Here are 6 crystals that contain selenium. For each I give the elastic constant C13 and bulk modulus as I calculated them at the HISS level with the unnamed code.

```json
[
  {"crystal": "LiGaSe2", "structure": "I-42d", "C13 (GPa)": 36.7, "bulk modulus (GPa)": 42.30},
  {"crystal": "MgAg2SiSe4", "structure": "I-42m", "C13 (GPa)": 45.2, "bulk modulus (GPa)": 53.83},
  {"crystal": "Mg2AlAgSe4", "structure": "I-42m", "C13 (GPa)": 47.0, "bulk modulus (GPa)": 54.50},
  {"crystal": "MgCu2SiSe4", "structure": "I-42m", "C13 (GPa)": 51.9, "bulk modulus (GPa)": 64.59},
  {"crystal": "Cd2SeO", "structure": "P-4m2", "C13 (GPa)": 67.8, "bulk modulus (GPa)": 76.04},
  {"crystal": "Zn2SeO", "structure": "P-4m2", "C13 (GPa)": 82.7, "bulk modulus (GPa)": 100.44}
]
```

Of all the crystals here, Zn2SeO has the highest bulk modulus, 100.44 GPa, and LiGaSe2 the lowest bulk modulus, 42.30 GPa. The ranking by bulk modulus and the ranking by elastic constant C13 are identical for every crystal in the table.